### Minimum direct gaps of crystals of three elements

We calculate the minimum direct gaps of 9 crystals of three elements with TPSS, running VASP, and collect the results in this table. We take the crystal structures from relaxations carried out with PBE. The mean atomic mass does not come from the calculations. It follows directly from the formula.

```
crystal          minimum direct gap (eV)  mean atomic mass (u)
LaYO3 (P3m1)                         4.1                  55.2
Li5TaO5 (C2/m)                       4.0                  26.9
WSnO5 (I4mm)                         2.2                  54.6
AlGa5N6 (Cm)                         2.0                  38.3
Si7SnC8 (R3m)                        1.9                  25.7
ZrWO5 (I4mm)                         1.5                  50.7
Zn3CdTe4 (Amm2)                      1.0                 102.4
TiSiC2 (P6_3mc)                      1.0                  25.0
Ge2TeS (Cm)                          0.8                  76.2
```

The minimum direct gap varies without any clear dependence on the mean atomic mass.